Calculated values (PET-OMat-S, UPET) of the bulk modulus, Debye temperature and Poisson's ratio are listed for 16 crystals of space group C2/m that contain iridium.

```
crystal	bulk modulus (GPa)	elastic Debye temperature (K)	Poisson's ratio
CoIr2Ru3	274.8	481	0.23
Co2IrRu	207.9	462	0.22
Mn2CoIr	123.5	448	0.12
Al3Rh2Ir	201.4	432	0.30
Co4Ir	169.9	417	0.25
Al5Co2Ir3	204.2	416	0.30
NiIr7	311.4	405	0.26
TaIr5	312.7	391	0.26
PdIr4	284.6	382	0.27
Co2PtIr	183.0	378	0.24
CoNi2IrSi8	162.4	369	0.38
Ir3RuSi8	181.8	323	0.38
Cu3Ir	181.8	306	0.36
Al4Cu5Ir	121.4	280	0.39
Li2IrO3	44.9	272	0.31
Sr3Ir2S7	61.8	199	0.39
```

In most cases, the crystal with the higher Debye temperature has the lower Poisson's ratio. An exception: the Debye temperature of Al3Rh2Ir is higher than that of Co2PtIr (432 K against 378 K), but its Poisson's ratio is higher (0.30 against 0.24). Mean Poisson's ratio: 0.25 for the 7 crystals that contain cobalt, 0.32 for the rest.